Minimum optical phonon frequency and shear modulus of crystals of space group R-3m

We calculate the minimum optical phonon frequency and shear modulus of 6 crystals of space group R-3m with MACE-MPA-0, running MACE, and collect the results in this table. Unlike the other columns, the mean atomic mass follows from the formula rather than from the calculations.

```
crystal     min. optical phonon at Γ (cm⁻¹)  mean atomic mass (u)  shear modulus (GPa)
Li4GaIn2Bi                               43                  67.0                12.02
Li4AlAgAu2                               53                  69.6                15.82
Y2CO                                    122                  51.5                76.08
Zn2AlGa3O8                              120                  35.4                77.03
CaNiO2                                  168                  32.7                88.82
Zr2TiMo2N5                               52                  49.2                90.87
```

In most cases, a crystal whose shear modulus is higher has a lower mean atomic mass. Li4AlAgAu2 breaks the pattern relative to Li4GaIn2Bi. Its shear modulus is higher (15.82 GPa against 12.02 GPa), while its mean atomic mass is higher (69.6 u against 67.0 u). The shear modulus hardly separates Y2CO (76.08 GPa) from Zn2AlGa3O8 (77.03 GPa), yet their mean atomic masses differ clearly, at 51.5 u and 35.4 u.